Maximum shift of a host atom, defect formation energy and outward shift of the neighbours for a set of point defects in crystals that contain beryllium

The maximum shift of a host atom, defect formation energy and outward shift of the neighbours in the following table were computed in SevenNet 0.13.0 with SevenNet-0, for 12 point defects in crystals that contain beryllium.

| crystal | crystal structure | defect | max. shift of a host atom (Å) | defect formation energy (eV) | mean outward shift of neighbours (Å) |
|---|---|---|---|---|---|
| Be4TeO7 | F-43m | Te vacancy, cell of 47 atoms | 0.0 | 13.742 | -0.001 |
| LaBeSbO | P4/nmm | La vacancy, cell of 31 atoms | 0.3 | 6.185 | 0.283 |
| CsBe2BO3F2 | R32 | F vacancy, cell of 35 atoms | 0.5 | 4.746 | 0.525 |
| Zn3BeO4 | I-42m | O vacancy, cell of 31 atoms | 0.4 | 4.711 | 0.412 |
| KBe2BO3F2 | R32 | K vacancy, cell of 35 atoms | 0.2 | 4.644 | 0.154 |
| Be2SiSnN4 | I-4 | Sn vacancy, cell of 31 atoms | 0.6 | 4.431 | 0.516 |
| MgZn2BeS4 | R3m | Zn vacancy (site 1 of 2), cell of 31 atoms | 0.1 | 3.432 | -0.085 |
| BeO | wurtzite | O vacancy, cell of 35 atoms | 0.2 | 3.151 | -0.154 |
| BeCdSi2P4 | I-4 | Be vacancy, cell of 31 atoms | 0.2 | 1.780 | -0.125 |
| TiBe12 | I4/mmm | Be vacancy (14-fold site), cell of 51 atoms | 0.2 | 1.039 | 0.001 |
| ScBe5 | P6/mmm | Be vacancy (6-fold site), cell of 35 atoms | 0.1 | 0.872 | -0.021 |
| Be2Hg5Te7 | R3m | Hg vacancy (site 4 of 5), cell of 41 atoms | 0.4 | 0.447 | -0.390 |

There is a general tendency for the outward shift of the neighbours and the defect formation energy to rise together, though not in every case. The Sn vacancy in Be2SiSnN4 and the Te vacancy in Be4TeO7 go against this. The outward shift of the neighbours of the Sn vacancy in Be2SiSnN4 is larger (0.516 Å against -0.001 Å), but its defect formation energy is lower than that of the Te vacancy in Be4TeO7 (4.431 eV against 13.742 eV). The Be vacancy in TiBe12 and the Zn vacancy in MgZn2BeS4 go against the tendency as well: the Be vacancy in TiBe12 has the larger outward shift of the neighbours (0.001 Å against -0.085 Å), yet its defect formation energy of 1.039 eV is lower than the 3.432 eV of the Zn vacancy in MgZn2BeS4. The F vacancy in CsBe2BO3F2 has the largest outward shift of the neighbours in the table, 0.525 Å, and the Hg vacancy in Be2Hg5Te7 the smallest, -0.390 Å. The energies refer to neutral defects, with the pure elements as the source and sink for atoms.